### Data for crystals that contain aluminium: effective electron mass, effective hole mass, formation energy and band gap

Values of effective electron mass, effective hole mass, formation energy and band gap are given for 8 crystals that contain aluminium. They were obtained from PBE+D3(BJ) calculations run in CP2K 2026.2.

| crystal | electron mass (mₑ) | hole mass (mₑ) | formation energy (eV/atom) | band gap (eV) |
|---|---|---|---|---|
| AlBiSe3 (R3c) | 0.383 | 0.4 | -0.52 | 0.922 |
| Al5As3P2 (R3m) | 0.345 | 0.3 | -0.49 | 1.438 |
| Al4AsP3 (Amm2) | 0.313 | 0.3 | -0.56 | 1.361 |
| K2AlInTe4 (I-42m) | 0.306 | 0.6 | -0.76 | 1.194 |
| AlGa3In4Se6S2 (P3m1) | 0.121 | 0.2 | -0.55 | 0.519 |
| Al2SbAs (R3m) | 0.107 | 0.2 | -0.23 | 0.486 |
| Al5GaTl6Se9S3 (P31m) | 0.096 | 0.6 | -0.39 | 0.472 |
| Al4Ga2Tl6Se9S3 (Cm) | 0.084 | 0.9 | -0.38 | 0.373 |

A larger effective electron mass mostly goes with a larger band gap in these crystals. A deviation: AlBiSe3 has effective electron mass 0.383 mₑ and band gap 0.922 eV, while Al4AsP3 has effective electron mass 0.313 mₑ and band gap 1.361 eV. Although the effective electron mass of AlBiSe3 is larger, its band gap is smaller.